# Computed longitudinal speed of sound and maximum zone-centre phonon frequency without LO shift: crystals of two elements

The longitudinal speed of sound and maximum zone-centre phonon frequency without LO shift of 11 crystals of two elements in this table come from PBEsol calculations in VASP.

```
crystal	structure	longitudinal speed of sound (km/s)	max. phonon at Γ, no LO shift (cm⁻¹)
CaPt2	cubic Laves	4.321	227.0
ZrO2	I4_1/amd	6.984	618.0
AgW3	Immm	4.734	219.8
K3Bi	P6_3/mmc	2.527	124.5
NaO	Immm	5.803	865.4
NiS	zinc blende	5.525	357.6
GaPt	P2_13	4.311	228.8
NbSb2	C2/m	5.005	252.7
AlRu	NiAs type	6.220	371.0
TaTe4	P4/mcc	2.893	182.2
Ni2Sn	P6_3/mmc	4.840	262.2
```

NaO has the highest maximum zone-centre phonon frequency without LO shift in the table, 865.4 cm⁻¹, and K3Bi the lowest, 124.5 cm⁻¹. Crystals with a higher maximum zone-centre phonon frequency without LO shift mostly have a higher longitudinal speed of sound as well. An exception: GaPt has a higher maximum zone-centre phonon frequency without LO shift than AgW3 (228.8 cm⁻¹ against 219.8 cm⁻¹), while its longitudinal speed of sound is lower (4.311 km/s against 4.734 km/s).